### Crystals that contain lead: formation energy and mean nearest-neighbour distance

The table below lists the formation energy and mean nearest-neighbour distance of 9 crystals that contain lead, calculated with PBEsol in Quantum ESPRESSO 7.5.

| crystal | formation energy (eV/atom) | mean nearest-neighbour distance (Å) |
|---|---|---|
| GePb3Se4 (Pm-3m) | -0.408 | 2.9905 |
| PtPb4 (P4/nbm) | -0.127 | 2.8970 |
| MnPb (P2_13) | 0.526 | 2.8135 |
| Hg2GePbO6 (R32) | -0.846 | 2.0416 |
| Pb5As3H (P6_3/mcm) | 0.105 | 2.9111 |
| Na4Li8Hg3Pb (Pm-3m) | -0.219 | 2.9599 |
| Pb4SeS3 (Imma) | -0.553 | 2.9395 |
| SnPb2C (P-4m2) | 0.918 | 2.5107 |
| Ga2PbO4 (Cc) | -1.706 | 1.9063 |

Of the crystals in the table, GePb3Se4 had the largest mean nearest-neighbour distance (2.9905 Å) and Ga2PbO4 the smallest mean nearest-neighbour distance (1.9063 Å). We found no clear connection between the mean nearest-neighbour distance and the formation energy of these crystals.